### Formation energy, mean nearest-neighbour distance and density of crystals that contain copper

Below are 15 crystals that contain copper with their formation energy, mean nearest-neighbour distance and density. The values come from calculations with PET-OMat-S, run in UPET 0.3.1. The mean atomic mass is not a calculated result. It follows from the formula.

| crystal | structure | formation energy (eV/atom) | mean nearest-neighbour distance (Å) | mean atomic mass (u) | density (g/cm³) |
|---|---|---|---|---|---|
| CuS | P4_2/mmc | -0.13 | 2.297 | 47.80 | 4.384 |
| Cu2AuAsSeS3 | Cm | -0.08 | 2.342 | 71.77 | 5.716 |
| CdCuS2 | P3m1 | -0.32 | 2.358 | 60.02 | 4.626 |
| AlCuSe2 | I-42d | -0.63 | 2.430 | 62.12 | 4.654 |
| CuS | rock salt | -0.08 | 2.434 | 47.80 | 5.504 |
| Al2Ni2Cu3 | R3m | -0.13 | 2.489 | 51.71 | 6.949 |
| NiCu4 | R-3m | 0.00 | 2.520 | 62.58 | 9.015 |
| NiCu6 | C2/m | 0.00 | 2.521 | 62.85 | 8.996 |
| CoCu4 | R-3m | 0.06 | 2.527 | 62.62 | 8.970 |
| NiCu7 | Cmmm | 0.00 | 2.535 | 62.94 | 8.991 |
| Al2CuRu | Amm2 | -0.50 | 2.565 | 54.64 | 6.749 |
| MnAl2Cu | P4/mmm | -0.27 | 2.596 | 43.11 | 5.420 |
| Cd4CuAg7 | P-3m1 | 0.04 | 2.766 | 105.69 | 9.030 |
| In2CuAu4Sn | Pmm2 | -0.10 | 2.789 | 149.97 | 12.095 |
| GaCuTe2 | P4/mmm | -0.07 | 2.824 | 97.12 | 6.975 |

The density and the mean nearest-neighbour distance tend to rise together. A higher density mostly goes with a larger mean nearest-neighbour distance. One exception is NiCu4. It has a higher density than MnAl2Cu (9.015 g/cm³ against 5.420 g/cm³), but a smaller mean nearest-neighbour distance (2.520 Å against 2.596 Å). NiCu6 and Al2CuRu are another exception. NiCu6 has the higher density (8.996 g/cm³ against 6.749 g/cm³), but its mean nearest-neighbour distance is smaller: 2.521 Å against 2.565 Å. The largest value of the mean nearest-neighbour distance is 2.824 Å, for GaCuTe2. The smallest is 2.297 Å, for CuS (P4_2/mmc).